### Point defects in crystals that contain tantalum, maximum atomic spin moment, maximum gap near the Fermi level and defect formation energy

For 8 point defects in crystals that contain tantalum I computed the maximum atomic spin moment, maximum gap near the Fermi level and defect formation energy using PBE as implemented in the unnamed code. The values are collected below.

\begin{tabular}{lrrrrr}
\hline
crystal & crystal structure & defect & max. spin moment of an atom (μB) & max. gap near the Fermi level (eV) & defect formation energy (eV) \\
\hline
YTaO4 & P2\_1 & Y interstitial, cell of 25 atoms & 0.17 & 2.058 & 3.92 \\
Ba2LaTaO6 & R-3 & Ta interstitial, cell of 31 atoms & 0.17 & 2.059 & 5.88 \\
LaYTa2O8 & C2 & Y-on-Ta antisite (site 1 of 2), cell of 24 atoms & 0.36 & 4.107 & 4.00 \\
TaAlN2O & Cc & Al vacancy, cell of 39 atoms & 0.56 & 2.533 & 10.42 \\
Na2TaNbO6 & R3 & Nb vacancy, cell of 39 atoms & 0.71 & 3.080 & 16.88 \\
TaNbAl2O8 & Pnc2 & Ta vacancy, cell of 47 atoms & 0.76 & 1.853 & 17.31 \\
Li2TaNbO6 & R3 & Ta vacancy, cell of 39 atoms & 0.85 & 2.203 & 17.40 \\
ScTaO4 & C2/c & Ta vacancy, cell of 23 atoms & 0.95 & 2.862 & 16.47 \\
\hline
\end{tabular}

I see the maximum atomic spin moment and the defect formation energy rising together in most cases: a crystal with a larger maximum atomic spin moment usually has a higher defect formation energy. An exception I find is the Ta vacancy in ScTaO4, whose maximum atomic spin moment (0.95 μB) is larger than that of the Ta vacancy in TaNbAl2O8 (0.76 μB) while its defect formation energy (16.47 eV) is lower than that of the Ta vacancy in TaNbAl2O8 (17.31 eV). I get a mean defect formation energy of 17.20 eV for the 3 crystals that contain niobium and 8.14 eV for the remaining ones. The Ta vacancy in Li2TaNbO6 has the highest defect formation energy in the table, 17.40 eV, and the Y interstitial in YTaO4 the lowest, 3.92 eV.

These are neutral defects. Any atoms added or removed are exchanged with the pure elements.